### Computed values of minimum direct gap and elastic constant C44 for crystals that contain tellurium

I used CP2K with PBE+D3(BJ) to calculate the minimum direct gap and elastic constant C44 of 9 crystals that contain tellurium. The table collects the results. The mean atomic mass in the table is not a calculated result. It follows from the formula.

```json
[
  {"crystal": "LaInTe3", "structure": "P3m1", "minimum direct gap (eV)": 0.551, "mean atomic mass (u)": 127.31, "C44 (GPa)": 10.1},
  {"crystal": "In2Te5", "structure": "I4/m", "minimum direct gap (eV)": 0.974, "mean atomic mass (u)": 123.95, "C44 (GPa)": 13.6},
  {"crystal": "LaAlTe3", "structure": "P3m1", "minimum direct gap (eV)": 0.384, "mean atomic mass (u)": 109.74, "C44 (GPa)": 13.0},
  {"crystal": "Cd2TeSe", "structure": "R3m", "minimum direct gap (eV)": 0.210, "mean atomic mass (u)": 107.85, "C44 (GPa)": 11.5},
  {"crystal": "ZnTe", "structure": "wurtzite", "minimum direct gap (eV)": 1.233, "mean atomic mass (u)": 96.49, "C44 (GPa)": 18.4},
  {"crystal": "LiInTe2", "structure": "I-42d", "minimum direct gap (eV)": 1.474, "mean atomic mass (u)": 94.24, "C44 (GPa)": 17.6},
  {"crystal": "Ga2TeSe", "structure": "P-3m1", "minimum direct gap (eV)": 0.458, "mean atomic mass (u)": 86.50, "C44 (GPa)": 11.2},
  {"crystal": "LiAgTe", "structure": "half-Heusler", "minimum direct gap (eV)": 0.802, "mean atomic mass (u)": 80.80, "C44 (GPa)": 17.4},
  {"crystal": "LiAlTe2", "structure": "R3m", "minimum direct gap (eV)": 0.358, "mean atomic mass (u)": 72.28, "C44 (GPa)": 12.3}
]
```

Of the crystals listed, ZnTe has the highest elastic constant C44 (18.4 GPa) and LaInTe3 the lowest elastic constant C44 (10.1 GPa). In most pairs of crystals, the one with the larger minimum direct gap also has the higher elastic constant C44. One deviation concerns LaInTe3 and LiAlTe2: with 0.551 eV against 0.358 eV, LaInTe3 has the larger minimum direct gap, yet its elastic constant C44, 10.1 GPa, is lower than the 12.3 GPa of LiAlTe2. I split the table into the 3 crystals that contain lithium and the others. The mean elastic constant C44 is 15.8 GPa for the first group and 13.0 GPa for the second.